## Crystals that contain germanium: minimum optical phonon frequency, elastic constant C44, Poisson's ratio and longitudinal speed of sound

Calculated with MACE-MPA-0 in MACE, the minimum optical phonon frequency, elastic constant C44, Poisson's ratio and longitudinal speed of sound of 8 crystals that contain germanium are set out below.

| crystal | structure | min. optical phonon at Γ (cm⁻¹) | C44 (GPa) | Poisson's ratio | longitudinal speed of sound (km/s) |
|---|---|---|---|---|---|
| ZrCo6Si3Ge3 | P-6m2 | 21.4 | 85.8 | 0.276 | 6.582 |
| HfGe2SnO6 | P4/m | −246.7 | 63.3 | 0.304 | 6.039 |
| ScNbGe2O8 | I-4 | 139.9 | 50.0 | 0.336 | 7.287 |
| KLaGeO4 | P4/nmm | 56.7 | 46.1 | 0.270 | 5.719 |
| Ni6Ru2Si3Ge | P3m1 | 60.8 | 38.7 | 0.433 | 5.449 |
| BaPdSiGe2 | I4mm | 92.9 | 36.9 | 0.293 | 4.087 |
| Be2GeSnSb4 | I-4 | 61.7 | 32.9 | 0.315 | 4.154 |
| Pt3RuSi3Ge | R3 | 56.1 | 17.0 | 0.432 | 4.075 |

The elastic constants C44 and longitudinal speeds of sound broadly rise together: crystals with a higher elastic constant C44 mostly show a higher longitudinal speed of sound. Compare ZrCo6Si3Ge3 with ScNbGe2O8: the elastic constant C44 is 85.8 GPa for ZrCo6Si3Ge3 and 50.0 GPa for ScNbGe2O8, so higher for ZrCo6Si3Ge3, whereas the longitudinal speed of sound of ZrCo6Si3Ge3, 6.582 km/s, is lower than that of ScNbGe2O8, 7.287 km/s. Of the crystals listed, ScNbGe2O8 has the highest longitudinal speed of sound (7.287 km/s) and Pt3RuSi3Ge the lowest longitudinal speed of sound (4.075 km/s). A negative entry in the phonon table stands for an imaginary frequency and shows that the structure is not stable in this form.